Below are the elastic constant C12, Young's modulus and elastic constant C11 of 8 crystals of three elements, all calculated with r2SCAN+SOC using the unnamed plane-wave code.

| crystal | C12 (GPa) | Young's modulus (GPa) | C11 (GPa) |
|---|---|---|---|
| TaRuSb (half-Heusler) | 140.50 | 205.0 | 291.94 |
| VRuSb (half-Heusler) | 135.77 | 146.4 | 255.38 |
| Al4PN3 (P-43m) | 121.84 | 241.3 | 243.38 |
| In4PN3 (P-43m) | 95.16 | 119.1 | 150.36 |
| Ga7Sb3P4 (R3) | 39.62 | 113.7 | 138.60 |
| Ga7Sb3As4 (R3) | 36.19 | 101.5 | 124.39 |
| Cs2SnCl6 (Fm-3m) | 8.47 | 16.4 | 18.18 |
| Cs2SnBr6 (Fm-3m) | 8.28 | 16.0 | 17.16 |

At the top of the elastic constant C12 range is TaRuSb with 140.50 GPa, and at the bottom is Cs2SnBr6 with 8.28 GPa. Sorted by elastic constant C12, the crystals stand in exactly the same order as sorted by elastic constant C11, without exception.